This screening covers 10 crystals of two elements. For each crystal, the Debye temperature and Fermi velocity were computed at the HSE06 level using the unnamed plane-wave code.

```
crystal     structure  elastic Debye temperature (K)  mean Fermi velocity (×10⁵ m/s)
TiNi3      Cu3Au type                         518.09                             2.9
V2In           I4/mmm                         467.53                             5.5
VMo3            Fm-3m                         466.77                             8.1
IrW              Pmma                         417.45                             6.5
CoGe2          I4/mmm                         318.17                             7.2
In2Rh          P4/mmm                         283.16                             9.1
Cd2Si    antifluorite                         231.81                             9.4
CuAg             Pmmn                         231.19                            12.3
In2Pd    antifluorite                         212.51                            13.6
PtPb        NiAs type                         182.85                            11.2
```

There is an inverse tendency between Debye temperature and Fermi velocity. Crystals with a higher Debye temperature mostly show a lower Fermi velocity. The trend does not hold for VMo3 and IrW. VMo3 has a higher Debye temperature than IrW (466.77 K and 417.45 K). Its Fermi velocity of 8.1 ×10⁵ m/s is still higher than the 6.5 ×10⁵ m/s of IrW. The Debye temperature of TiNi3 is the highest in this set, at 518.09 K. At the other end, PtPb has a Debye temperature of 182.85 K.